### Calculated mean nearest-neighbour distance and minimum optical phonon frequency of crystals that contain antimony

The values in this table are calculated mean nearest-neighbour distance and minimum optical phonon frequency for 6 crystals that contain antimony, obtained with PBEsol as implemented in the unnamed plane-wave code.

```json
[
  {"crystal": "LiSbO3", "structure": "R-3", "mean nearest-neighbour distance (Å)": 2.0017, "min. optical phonon at Γ (cm⁻¹)": 137.9},
  {"crystal": "Ga2BiSb", "structure": "R3m", "mean nearest-neighbour distance (Å)": 2.6722, "min. optical phonon at Γ (cm⁻¹)": 34.2},
  {"crystal": "In2BiSb", "structure": "R3m", "mean nearest-neighbour distance (Å)": 2.8472, "min. optical phonon at Γ (cm⁻¹)": 25.8},
  {"crystal": "InSb", "structure": "wurtzite", "mean nearest-neighbour distance (Å)": 2.8205, "min. optical phonon at Γ (cm⁻¹)": 27.9},
  {"crystal": "Ga2SbP", "structure": "P-4m2", "mean nearest-neighbour distance (Å)": 2.4590, "min. optical phonon at Γ (cm⁻¹)": 65.3},
  {"crystal": "Al2BiSb", "structure": "R3m", "mean nearest-neighbour distance (Å)": 2.6888, "min. optical phonon at Γ (cm⁻¹)": 39.0}
]
```

Of all entries, LiSbO3 has the highest minimum optical phonon frequency (137.9 cm⁻¹) and In2BiSb the lowest (25.8 cm⁻¹). Crystals with a higher minimum optical phonon frequency mostly have a smaller mean nearest-neighbour distance. The tendency does not hold for Al2BiSb and Ga2BiSb. Although the minimum optical phonon frequency of Al2BiSb, 39.0 cm⁻¹, is higher than that of Ga2BiSb, 34.2 cm⁻¹, its mean nearest-neighbour distance of 2.6888 Å is larger than the 2.6722 Å of Ga2BiSb. Splitting the table gives a mean minimum optical phonon frequency of 33.0 cm⁻¹ for the 3 crystals that contain bismuth and 77.0 cm⁻¹ for all others.